### Calculated maximum atomic spin moment and maximum gap near the Fermi level of fluorine vacancies in crystals that contain fluorine

For 11 fluorine vacancies in crystals that contain fluorine, we calculated the maximum atomic spin moment and maximum gap near the Fermi level with HSE06@PBE, using GPAW. The results are collected in the table below. We used structures that had previously been relaxed with PBE.

| crystal | crystal structure | defect | max. spin moment of an atom (μB) | max. gap near the Fermi level (eV) |
|---|---|---|---|---|
| Y2P3H6F3 | P321 | F vacancy, cell of 41 atoms | 0.10 | 2.02 |
| CsTlSnF6 | P3m1 | F vacancy (1-fold site), cell of 26 atoms | 0.27 | 2.52 |
| BaZnBO3F | P-6 | F vacancy, cell of 27 atoms | 0.10 | 2.73 |
| PbClF | P4/nmm | F vacancy, cell of 23 atoms | 0.07 | 3.11 |
| LiPF6 | R-3 | F vacancy, +3% biaxial strain in the (0001) plane, cell of 31 atoms | 0.30 | 4.28 |
| BaLiGaF6 | P312 | F vacancy, cell of 26 atoms | 0.28 | 4.76 |
| AlF3 | Cmcm | F vacancy (site 4 of 4), cell of 23 atoms | 0.10 | 5.91 |
| MgF2 | Imma | F vacancy (2-fold site), cell of 23 atoms | 0.06 | 5.93 |
| BeF2 | P3_121 | F vacancy, cell of 26 atoms | 0.07 | 6.22 |
| CaF2 | fluorite | F vacancy, cell of 23 atoms | 0.03 | 6.78 |
| LiF | rock salt | F vacancy, cell of 31 atoms | 0.03 | 7.02 |

Broadly, where the maximum gap near the Fermi level is larger, the maximum atomic spin moment is smaller. The F vacancy in LiPF6 and the F vacancy in Y2P3H6F3 run against this pattern. The F vacancy in LiPF6 has the larger maximum gap near the Fermi level (4.28 eV vs. 2.02 eV), and still its maximum atomic spin moment, 0.30 μB, is larger than the 0.10 μB found for the F vacancy in Y2P3H6F3. Averaged over the 3 crystals that contain lithium, the maximum atomic spin moment is 0.20 μB. For the remaining crystals it is 0.10 μB.